Point defects in crystals that contain selenium: distance to the site's neighbours and change in volume per atom

For 14 point defects in crystals that contain selenium, the distance to the site's neighbours and change in volume per atom were calculated in UPET with PET-OMat-S+D3(BJ). The results are tabulated here.

| crystal | crystal structure | defect | mean distance to neighbours (Å) | change in volume (%) |
|---|---|---|---|---|
| ZnSe | wurtzite | Al-doped, cell of 36 atoms | 2.414 | -0.08 |
| Ga2TeSe | R3m | 14.3% As, −0.5% biaxial strain in the (0001) plane | 2.471 | -0.92 |
| MoSeS | P3m1 | 25% Br | 2.682 | 0.87 |
| Hf2TiSe3S3 | P3m1 | 16.7% P | 2.621 | -1.00 |
| Se | P3_221 | 3.7% P | 2.313 | -2.63 |
| ZnCd3Te2Se2 | P3m1 | Ga-doped, cell of 32 atoms | 2.628 | 0.86 |
| ZrSnSeS3 | P3m1 | Br-doped, cell of 24 atoms | 2.793 | 0.08 |
| WSeS | P-6m2 | 25% V | 2.409 | -1.35 |
| ZrHfSe4 | P-3m1 | Nb-doped, cell of 24 atoms | 2.631 | -2.08 |
| GaInTeSe | R3m | As-doped, cell of 28 atoms | 2.454 | -1.64 |
| InSe | P6_3/mmc | Sb-doped, cell of 32 atoms | 2.779 | 1.18 |
| WMoSe3S | Cm | Sb-doped, cell of 24 atoms | 2.747 | 1.89 |
| BiSbTeSe2 | Cm | S-doped, cell of 30 atoms | 2.732 | -0.59 |
| Mo2TeSe3 | P3m1 | P-doped, cell of 24 atoms | 2.446 | -1.80 |

For Br-doped ZrSnSeS3 the distance to the site's neighbours is 2.793 Å, the largest distance to the site's neighbours listed. For Se with 3.7% P it is 2.313 Å, the smallest distance to the site's neighbours listed. Where the change in volume per atom is larger, the distance to the site's neighbours is usually larger too. Al-doped ZnSe runs against this: its change in volume per atom is larger than that of Nb-doped ZrHfSe4 (-0.08 % against -2.08 %), yet its distance to the site's neighbours is smaller (2.414 Å against 2.631 Å).